**Volume per atom, formation energy and density of states near the Fermi level across crystals of space group Amm2**

We calculate the volume per atom, formation energy and density of states near the Fermi level of 9 crystals of space group Amm2 with r2SCAN, using the unnamed plane-wave code, and collect the results below. The mean atomic mass does not come from the calculations. It follows directly from the formula.

```
crystal      volume per atom (Å³)  formation energy (eV/atom)  mean atomic mass (u)  DOS within 0.2 eV of the Fermi level (states/eV per atom)
AlInBi2                      28.4                       0.109                139.94                                                        0.4
Ni2CuAu3Sn2                  16.8                       0.044                126.16                                                        0.5
Hf2TiMoN2                    13.7                      -1.151                 88.14                                                        0.5
Y3Mg3Ag2Hg                   23.6                      -0.178                 84.00                                                        1.0
Ti3W3Si4                     14.5                      -0.536                 80.75                                                        0.6
NbWSi2Ge2                    14.8                      -0.197                 79.70                                                        0.3
Al3NiCuPt                    13.3                      -0.528                 66.38                                                        0.3
LiY3Mg3Ag2                   24.2                      -0.075                 62.48                                                        0.9
TiVSi4                       13.5                      -0.404                 35.19                                                        0.4
```

In general, where the volume per atom is larger, the formation energy is higher too. Hf2TiMoN2 and Al3NiCuPt go the other way. Hf2TiMoN2 has the larger volume per atom, 13.7 Å³ against 13.3 Å³, and still its formation energy is lower, -1.151 eV/atom against -0.528 eV/atom. AlInBi2 tops the table in volume per atom with 28.4 Å³. Al3NiCuPt sits at the bottom with 13.3 Å³. Hf2TiMoN2 and TiVSi4 have nearly the same volume per atom, 13.7 Å³ and 13.5 Å³, but clearly different formation energies, -1.151 eV/atom and -0.404 eV/atom.